**Results for elemental crystals: minimum optical phonon frequency, maximum zone-centre phonon frequency without LO shift and mean nearest-neighbour distance**

I have now computed minimum optical phonon frequency, maximum zone-centre phonon frequency without LO shift and mean nearest-neighbour distance for 11 elemental crystals with EAM, running LAMMPS 22 Jul 2025, and the results are collected in the following table.

\begin{tabular}{lrrr}
\hline
crystal & min. optical phonon at Γ (cm⁻¹) & max. phonon at Γ, no LO shift (cm⁻¹) & mean nearest-neighbour distance (Å) \\
\hline
Ag (R-3m) & 56.12 & 150.34 & 2.89 \\
Pd (P6\_3/mmc) & 58.88 & 209.69 & 2.74 \\
Ru (hcp) & 159.45 & 317.85 & 2.65 \\
Pd (hcp) & 80.28 & 204.68 & 2.74 \\
Ta (P6/mmm) & -104.80 & 143.79 & 2.72 \\
Co (hcp) & 131.89 & 320.70 & 2.50 \\
Pb (hcp) & 27.55 & 71.36 & 3.49 \\
Zr (P6/mmm) & -63.99 & 196.49 & 3.00 \\
Re (P6\_3/mmc) & 87.92 & 246.98 & 2.75 \\
Re (hcp) & 126.92 & 249.21 & 2.74 \\
Au (hcp) & 46.97 & 117.09 & 2.88 \\
\hline
\end{tabular}

I see a general tendency for a higher maximum zone-centre phonon frequency without LO shift to go with a smaller mean nearest-neighbour distance. The trend does not hold for Re (P6_3/mmc) and Ta. Although the maximum zone-centre phonon frequency without LO shift of Re (P6_3/mmc) is higher (246.98 cm⁻¹ compared with 143.79 cm⁻¹), its mean nearest-neighbour distance of 2.75 Å is larger than the 2.72 Å of Ta.

Negative numbers in this phonon table stand for imaginary frequencies. Each one tells me that the structure, as given, is not stable.